Mean nearest-neighbour distance and minimum direct gap across crystals of space group P-6m2 that contain fluorine

I ran r2SCAN calculations in GPAW for 10 crystals of space group P-6m2 that contain fluorine. The table gives their mean nearest-neighbour distance and minimum direct gap. The mean atomic mass is not a result of the calculations. It follows from the formula.

```
crystal   mean nearest-neighbour distance (Å)  mean atomic mass (u)  minimum direct gap (eV)
RbSrCO3F                               1.8459                 36.01                    4.795
Cs3Br2F                                3.4057                 96.26                    4.749
KSrCO3F                                1.8269                 29.39                    4.740
NaSrCO3F                               1.8046                 27.09                    4.180
KBaGeO3F                               2.1034                 45.15                    3.338
NaCdCO3F                               1.7196                 30.63                    2.976
NaZnCO3F                               1.6209                 23.91                    2.862
CsCdCO3F                               1.8399                 46.33                    2.143
KZnCO3F                                1.6762                 26.21                    2.137
KCdGeO3F                               1.9549                 41.59                    1.553
```

The mean nearest-neighbour distance ranges from 1.6209 Å for NaZnCO3F to 3.4057 Å for Cs3Br2F. Crystals with a higher mean atomic mass mostly have a larger mean nearest-neighbour distance as well. It is a tendency, not a strict rule. Compare CsCdCO3F with KCdGeO3F. CsCdCO3F has the higher mean atomic mass of the two, 46.33 u against 41.59 u. Its mean nearest-neighbour distance is still smaller, 1.8399 Å against 1.9549 Å.